The table lists distance to the site's neighbours, change in volume per atom and density of states near the Fermi level for 14 point defects in crystals that contain silicon, calculated with PBEsol in GPAW.

\begin{tabular}{lrrrrr}
\hline
crystal & crystal structure & defect & mean distance to neighbours (Å) & change in volume (\%) & DOS within 0.4 eV of the Fermi level (states/eV per atom) \\
\hline
CoNiSi2Ge2 & R3m & Al-doped, cell of 24 atoms & 2.54 & 4.7 & 0.344 \\
Ta3Si & Pm-3n & 25\% Bi & 2.98 & 4.1 & 0.725 \\
Ti2SiGe & Pmma & 25\% Sb & 2.72 & 3.6 & 0.747 \\
NbSi3C4 & P3m1 & 25\% N & 2.12 & 3.5 & 0.218 \\
Si2Ge3C & P3m1 & Bi-doped, cell of 24 atoms & 2.62 & 3.2 & 0.186 \\
SiGe7 & R3 & 7.14\% Sb & 2.67 & 3.2 & 0.304 \\
PtSi & Pnma & 25\% Ge & 2.66 & 2.1 & 0.250 \\
Ta5Si3 & I4/mcm & Sb-doped, cell of 32 atoms & 2.70 & 1.9 & 0.397 \\
Si6Ge5Sn & P3m1 & 16.7\% Al & 2.50 & 1.8 & 0.148 \\
Si4GeC3 & P-43m & 16.7\% H & 2.22 & 1.7 & 0.129 \\
Pt2Si & P-62m & 16.7\% Ge & 2.56 & 1.2 & 0.230 \\
NbSi2 & P6\_222 & 11.1\% Sc & 2.72 & 0.9 & 0.297 \\
ZrTiSi2 & Pmn2\_1 & 12.5\% Ge & 2.67 & 0.8 & 0.367 \\
SiGe4Sn & P3m1 & Sb-doped, cell of 24 atoms & 2.64 & 0.7 & 0.157 \\
\hline
\end{tabular}

There is a general tendency for a larger distance to the site's neighbours to go with a higher density of states near the Fermi level. A departure from this pattern is seen for PtSi with 25% Ge and Al-doped CoNiSi2Ge2. Their distances to the site's neighbours are 2.66 Å and 2.54 Å, so PtSi with 25% Ge has the larger distance to the site's neighbours, but the densities of states near the Fermi level are 0.250 states/eV per atom and 0.344 states/eV per atom, so the density of states near the Fermi level of PtSi with 25% Ge is lower.